Values of mean nearest-neighbour distance and density of states near the Fermi level for 12 crystals of space group R-3m follow. They were calculated with r2SCAN in the unnamed code. The mean atomic mass is not calculated but follows from the formula.

\begin{tabular}{lrrr}
\hline
crystal & mean nearest-neighbour distance (Å) & mean atomic mass (u) & DOS within 0.2 eV of the Fermi level (states/eV per atom) \\
\hline
Hf3Sb2 & 2.96 & 155.8 & 0.7 \\
ZnNiSe2 & 2.53 & 70.5 & 0.7 \\
Nb2AlN & 2.37 & 56.7 & 0.6 \\
Y4CdAgHg2 & 3.16 & 122.1 & 0.6 \\
Ta2C & 2.18 & 124.6 & 0.6 \\
Al2Tl2CoAu & 2.57 & 119.8 & 0.5 \\
Ga2TeS & 2.74 & 74.8 & 0.4 \\
Li5Zn2 & 2.67 & 23.6 & 0.4 \\
Zr2AlRh4Bi & 2.64 & 103.8 & 0.4 \\
Al4CuPt & 2.50 & 61.1 & 0.3 \\
Li5Sn2 & 2.78 & 38.9 & 0.2 \\
AlFeAu2O4 & 2.00 & 67.6 & 0.1 \\
\hline
\end{tabular}

Here the mean atomic mass says little about the mean nearest-neighbour distance. The largest mean nearest-neighbour distance belongs to Y4CdAgHg2, at 3.16 Å. The smallest mean nearest-neighbour distance belongs to AlFeAu2O4, at 2.00 Å.